**Band gap, effective hole mass, density and effective electron mass across crystals that contain gallium, as calculated**

Using optB88-vdW as implemented in CP2K, we computed the band gap, effective hole mass, density and effective electron mass of 13 crystals that contain gallium, and the table shows them side by side.

| crystal | structure | band gap (eV) | hole mass (mₑ) | density (g/cm³) | electron mass (mₑ) |
|---|---|---|---|---|---|
| GaAlSb2 | P-4m2 | 0.30 | 0.06 | 4.660 | 0.024 |
| Ga5SbAsP3 | P1 | 0.54 | 0.10 | 4.543 | 0.038 |
| Al2GaB3As3N3 | P-62m | 0.74 | 0.23 | 3.579 | 0.283 |
| AlGa2As2P | I-4m2 | 0.93 | 0.14 | 4.202 | 0.062 |
| GaInAsCl | R3m | 0.98 | 0.32 | 4.092 | 0.548 |
| Ga2CdS4 | spinel | 1.00 | 0.74 | 4.298 | 0.092 |
| Al3GaAs2P2 | P3m1 | 1.24 | 0.23 | 3.382 | 0.124 |
| Al5Ga2As6P | Cm | 1.32 | 0.22 | 3.855 | 0.093 |
| AlGa4P5 | R3m | 1.48 | 0.21 | 3.636 | 0.110 |
| GaAlP2 | P-4m2 | 1.64 | 0.28 | 3.149 | 0.189 |
| AlGa4N5 | R3m | 1.79 | 0.41 | 5.365 | 0.170 |
| Na2GaInS4 | I-4 | 2.00 | 0.64 | 2.970 | 0.274 |
| Li2GaInS4 | I-4 | 2.33 | 0.66 | 3.116 | 0.317 |

Across the table, effective hole masses run from 0.06 mₑ for GaAlSb2 to 0.74 mₑ for Ga2CdS4. Crystals with a larger effective hole mass tend to have a larger band gap as well. GaInAsCl and AlGa4P5 do not fit the pattern. The effective hole mass of GaInAsCl, 0.32 mₑ, is larger than that of AlGa4P5, 0.21 mₑ, but its band gap is smaller: 0.98 eV versus 1.48 eV. Ga2CdS4 and GaAlP2 likewise do not follow the rule. The effective hole mass of Ga2CdS4 is 0.74 mₑ and thus larger than that of GaAlP2 at 0.28 mₑ, whereas the band gap of Ga2CdS4, 1.00 eV, is smaller than that of GaAlP2, 1.64 eV.

Calculations of this kind do not show whether all of these crystals can be made. Some of them exist only on paper.